Listed here are 13 crystals that contain lithium together with their net spin moments per atom. The values were computed with r2SCAN in VASP. Structural relaxation had been carried out earlier with PBE+U, not with the method of these calculations. Unlike the other columns, the mean atomic mass was not calculated but derived from the formula. The calculations do not establish that every one of these crystals can be produced. Some of them exist only on paper.

```
crystal      structure  net moment per atom (μB)  mean atomic mass (u)
Li2Mn2Al2O7      P-31c                      0.61                 22.29
LiFe11O17           Cm                      0.52                 30.80
LiVMnO5         Pmn2_1                      0.38                 24.10
Li4Mn3AlO8          C2                      0.25                 21.72
K2LiMn3F12        C2/m                      0.22                 26.55
Li8CrO6         P6_3cm                      0.13                 13.57
Ca2LiV3O9           C2                      0.13                 25.59
Li3VRuO5           P-1                      0.10                 25.28
LiCo2BiO4       P4/nmm                      0.00                 49.72
LiVSiO4           Cmcm                      0.00                 21.42
Li2MnFeF7         Imm2                      0.00                 23.42
Li2MnGeO5       P4/nmm                      0.00                 24.60
Li6CrO5           Fmm2                      0.00                 14.47
```

No clear connection between the mean atomic mass and the net spin moment per atom is apparent in these data. The mean atomic mass of Li4Mn3AlO8 is 21.72 u and that of LiVSiO4 is 21.42 u, almost equal. Their net spin moment per atom, however, differs clearly: 0.25 μB against 0.00 μB.